For a first look at crystals that contain tin, the table shows the minimum direct gaps of 10 of them, as calculated with LDA (VWN) in FLEUR. The crystal structures themselves come from an earlier relaxation with r2SCAN+D3(BJ), a separate method. You do not need a calculation for the mean atomic mass: it comes straight from the formula.

```
crystal   structure  minimum direct gap (eV)  mean atomic mass (u)
SnI4          P-43m                    0.793                125.26
PtSnSe4        P2/m                    0.577                104.95
GeSn2Se6      P-31m                    0.627                 87.10
Sn2Se3S       P-3m1                    0.852                 84.40
SnSeS          P3m1                    0.897                 76.58
SnSeS        P6_3mc                    0.909                 76.58
CdSnO2         P4mm                    0.981                 65.78
ZrSnSeS3       P3m1                    1.149                 64.18
SnS2         P6_3mc                    1.365                 60.94
MgSn5O6        P4mm                    1.403                 59.49
```

Crystals with a higher mean atomic mass mostly have a smaller minimum direct gap. The trend is not followed by SnI4 and PtSnSe4. The mean atomic mass of SnI4 is higher (125.26 u, against 104.95 u for PtSnSe4), while the minimum direct gap of SnI4, at 0.793 eV, is larger than the 0.577 eV of PtSnSe4. The 6 crystals that contain selenium have a mean minimum direct gap of 0.835 eV. For the others, the mean is 1.135 eV. The largest minimum direct gap belongs to MgSn5O6 (1.403 eV), and the smallest to PtSnSe4 (0.577 eV).